### Data memo: effective electron mass, formation energy and density of crystals of space group I4/mmm

Scope: 7 crystals of space group I4/mmm. Quantities: effective electron mass, formation energy and density. Method: PBE, run in VASP 6.6.1.

<table>
<tr><th>crystal</th><th>electron mass (mₑ)</th><th>formation energy (eV/atom)</th><th>density (g/cm³)</th></tr>
<tr><td>RbAgS</td><td>0.48</td><td>−0.7012</td><td>3.29</td></tr>
<tr><td>KAgO</td><td>0.59</td><td>−0.8293</td><td>3.90</td></tr>
<tr><td>Mg5Te4S</td><td>0.24</td><td>−0.8866</td><td>4.39</td></tr>
<tr><td>RbKLa2Sn4O12</td><td>0.19</td><td>−2.1002</td><td>6.35</td></tr>
<tr><td>Zr2Pb3O7</td><td>0.42</td><td>−2.2004</td><td>8.19</td></tr>
<tr><td>Ba4CaO5</td><td>0.52</td><td>−2.5101</td><td>5.34</td></tr>
<tr><td>K2La2Hf3O10</td><td>1.56</td><td>−3.1898</td><td>6.73</td></tr>
</table>

- Of all entries, Zr2Pb3O7 has the highest density (8.19 g/cm³). The lowest belongs to RbAgS (3.29 g/cm³).
- Sorting by density shows a tendency: a higher density is usually paired with a lower formation energy.
- One exception is RbKLa2Sn4O12 against Ba4CaO5: RbKLa2Sn4O12 has the higher density (6.35 g/cm³ against 5.34 g/cm³), yet its formation energy is higher (−2.1002 eV/atom against −2.5101 eV/atom).